**Mean nearest-neighbour distance, formation energy and band gap for a set of crystals of four elements**

For 10 crystals of four elements we computed the mean nearest-neighbour distance, formation energy and band gap at the LDA level in CP2K. The results are given in the following table. The mean atomic mass column is derived from the formula alone and is not part of the computed results.

```
crystal	structure	mean nearest-neighbour distance (Å)	mean atomic mass (u)	formation energy (eV/atom)	band gap (eV)
K2MgZnF6	Fm-3m	2.136	28.2	-3.106	5.549
Mg5ZnSeS5	P2	2.400	35.5	-1.294	2.676
ZrSn2Pb3O9	Amm2	2.070	72.9	-1.954	2.446
Al2GaAs2P	I-4m2	2.399	50.8	-0.480	1.361
YScIn2N4	P1	2.256	52.4	-1.118	0.941
Al3GaInAs5	R3m	2.450	64.0	-0.389	0.484
Cd4TeSeS2	Pm	2.560	90.0	-0.543	0.266
Al2GaBSb4	Pmm2	2.518	77.7	0.077	0.261
CoNi3SiGe	P3m1	2.297	56.0	-0.376	0.000
NiCu2Ag3Sb2	R3m	2.648	94.1	0.154	0.000
```

Broadly speaking, the crystals whose formation energy is higher are also the ones whose mean nearest-neighbour distance is larger. One exception is CoNi3SiGe compared with Cd4TeSeS2: CoNi3SiGe has the higher formation energy of the two (−0.376 eV/atom against −0.543 eV/atom), yet its mean nearest-neighbour distance is smaller (2.297 Å against 2.560 Å). For the mean nearest-neighbour distance, the range runs from 2.070 Å for ZrSn2Pb3O9 up to 2.648 Å for NiCu2Ag3Sb2. Calculations of this kind do not show whether all of these crystals can be made, and some of them exist only on paper.